Results for crystals of space group Pm-3m that contain carbon: formation energy and mean nearest-neighbour distance

PET-OMat-S calculations in UPET gave the formation energy and mean nearest-neighbour distance listed here for 16 crystals of space group Pm-3m that contain carbon.

| crystal | formation energy (eV/atom) | mean nearest-neighbour distance (Å) |
|---|---|---|
| ZnNi3C | -0.086 | 2.037 |
| Zr3TiC4 | -0.842 | 2.316 |
| Mn4C | -0.051 | 2.045 |
| Hf4C3N | -1.267 | 2.309 |
| Sc3TlC | -0.647 | 2.467 |
| Zr3TaC4 | -0.863 | 2.322 |
| Ca3CS | -0.514 | 2.658 |
| InFe3C | 0.047 | 2.085 |
| Zr3NbC4 | -0.826 | 2.326 |
| Fe3HgC | 0.192 | 2.110 |
| Ta3MoC4 | -0.441 | 2.226 |
| Sc3SnC | -0.815 | 2.455 |
| Ta3NbC4 | -0.611 | 2.242 |
| Ru3SnC | 0.040 | 2.215 |
| Zr3VC4 | -0.674 | 2.297 |
| Mn3GaC | -0.183 | 2.059 |

On the whole, a larger mean nearest-neighbour distance went with a lower formation energy in this table. The comparison of Ca3CS with Hf4C3N ran the other way. With 2.658 Å against 2.309 Å, Ca3CS had the larger mean nearest-neighbour distance, yet its formation energy of -0.514 eV/atom was higher than the -1.267 eV/atom of Hf4C3N. Another exception was found for Sc3TlC and Zr3TiC4. The mean nearest-neighbour distance of Sc3TlC was larger (2.467 Å against 2.316 Å for Zr3TiC4), but its formation energy of -0.647 eV/atom was higher than the -0.842 eV/atom of Zr3TiC4. Down the group (Zr3VC4 2.297 Å, Zr3NbC4 2.326 Å, Zr3TaC4 2.322 Å), the mean nearest-neighbour distance went up at some steps and down at others. The mean nearest-neighbour distance ranged from 2.037 Å for ZnNi3C to 2.658 Å for Ca3CS. A similar mean nearest-neighbour distance (2.309 Å for Hf4C3N, 2.297 Å for Zr3VC4) did not mean a similar formation energy, which came out as -1.267 eV/atom and -0.674 eV/atom.